Below are maximum gap near the Fermi level and defect formation energy of 7 selenium vacancies, calculated with PBEsol using ABINIT.

```
crystal       crystal structure                                                                 defect  max. gap near the Fermi level (eV)  defect formation energy (eV)
SrSe2                    I4/mcm                                           Se vacancy, cell of 23 atoms                                0.44                         0.936
Zn3SeS2                   I-4m2  Se vacancy, −1.5% biaxial strain in the (001) plane, cell of 29 atoms                                1.86                         3.172
ZnCdSeS                    P3m1                                           Se vacancy, cell of 35 atoms                                1.39                         3.394
Zn2SeS                     P3m1                             Se vacancy (site 2 of 3), cell of 35 atoms                                1.49                         3.430
Hg2SeS                    P-4m2                                           Se vacancy, cell of 31 atoms                                0.39                         1.622
MgCd5Se3S3                   Pm                            Se vacancy (next to 4 Cd), cell of 23 atoms                                1.44                         2.672
Cd3Hg2Te3Se2                R3m                   Se vacancy (next to 1 Cd and 3 Hg), cell of 29 atoms                                0.39                         1.493
```

Split the table: the 3 crystals that contain zinc average 1.58 eV in maximum gap near the Fermi level, the others 0.67 eV. Crystals with a higher defect formation energy mostly have a larger maximum gap near the Fermi level too. The Se vacancy in Hg2SeS breaks the pattern relative to the Se vacancy in SrSe2, with a higher defect formation energy (1.622 eV vs 0.936 eV) but a smaller maximum gap near the Fermi level (0.39 eV vs 0.44 eV).

The defects are neutral, and their energies are for atoms exchanged with the pure elements.